### Crystals of four elements compared by band gap and volume per atom

For 11 crystals of four elements the table gives band gap and volume per atom, each value calculated at the rSCAN level with VASP.

| crystal | structure | band gap (eV) | volume per atom (Å³) |
|---|---|---|---|
| GeBiSbTe4 | I-4m2 | 0.0 | 32.73 |
| Al2InAs2N | I-4m2 | 0.0 | 19.05 |
| NaLaTi2O6 | Fm-3m | 2.2 | 11.65 |
| GeBi2Te2Se2 | R-3m | 0.0 | 28.88 |
| CrFeAuPt | Pmm2 | 0.0 | 14.91 |
| CrFePdPt | Pmm2 | 0.0 | 14.20 |
| Ba2TiSnO6 | Fm-3m | 3.3 | 13.38 |
| AlGaInN3 | P3m1 | 1.1 | 12.39 |
| Ba2TaAlO6 | P4/mmm | 1.2 | 12.94 |
| BaSnCO | P3m1 | 0.3 | 20.57 |
| Sc2GaInN4 | I-4m2 | 2.1 | 11.31 |

Looking across the table, a larger volume per atom tends to come with a smaller band gap. The tendency does not hold for every pair. BaSnCO has the larger volume per atom (20.57 Å³ against 14.20 Å³ for CrFePdPt), yet its band gap of 0.3 eV is larger than that of CrFePdPt, at 0.0 eV. Of all the crystals here, the volume per atom is largest for GeBiSbTe4 (32.73 Å³) and smallest for Sc2GaInN4 (11.31 Å³).